Table of minimum optical phonon frequency, maximum zone-centre phonon frequency without LO shift and mean nearest-neighbour distance for crystals that contain gallium

Listed below are 14 crystals that contain gallium. Their minimum optical phonon frequency, maximum zone-centre phonon frequency without LO shift and mean nearest-neighbour distance were calculated in UPET with PET-OMAD-S.

```
crystal            min. optical phonon at Γ (cm⁻¹)  max. phonon at Γ, no LO shift (cm⁻¹)  mean nearest-neighbour distance (Å)
YAlGa2N4 (P2/m)                             -36.65                                   684                                2.116
Sc6AlGaN8 (C2)                              135.54                                   669                                2.166
YScGa2N4 (P4/mmm)                          -185.66                                   669                                2.178
AlGa7As5P3 (Cm)                              47.28                                   406                                2.391
Ga4SbAsP2 (I-42m)                            80.37                                   331                                2.423
LiGaTe2 (I-42d)                              42.22                                   325                                2.649
GaMo3 (Pm-3n)                               145.98                                   266                                2.528
ScGaCu2 (Heusler)                           120.24                                   258                                2.641
SrTiGa2Pt2 (Imm2)                            64.76                                   235                                2.639
GaIn5As6 (Pm)                                38.02                                   233                                2.576
AlGa3 (P4/mmm)                               38.67                                   221                                2.859
Ga3Cu2 (P-3m1)                               76.18                                   220                                2.469
GaIn3Sb3As (Pmm2)                            37.74                                   205                                2.701
Ga2TeS (R-3m)                                79.03                                   157                                2.712
```

AlGa3 has the largest mean nearest-neighbour distance (2.859 Å), and YAlGa2N4 has the smallest mean nearest-neighbour distance (2.116 Å). Mostly, a crystal with a larger mean nearest-neighbour distance has a lower maximum zone-centre phonon frequency without LO shift. LiGaTe2 and Ga3Cu2 go against this. LiGaTe2 has the larger mean nearest-neighbour distance (2.649 Å against 2.469 Å) but a higher maximum zone-centre phonon frequency without LO shift (325 cm⁻¹ against 220 cm⁻¹). The phonon frequencies include negative values. These mark imaginary modes, so the structure is not stable in this form. Whether each of these crystals can be made is not shown by such calculations, and some are known only on paper.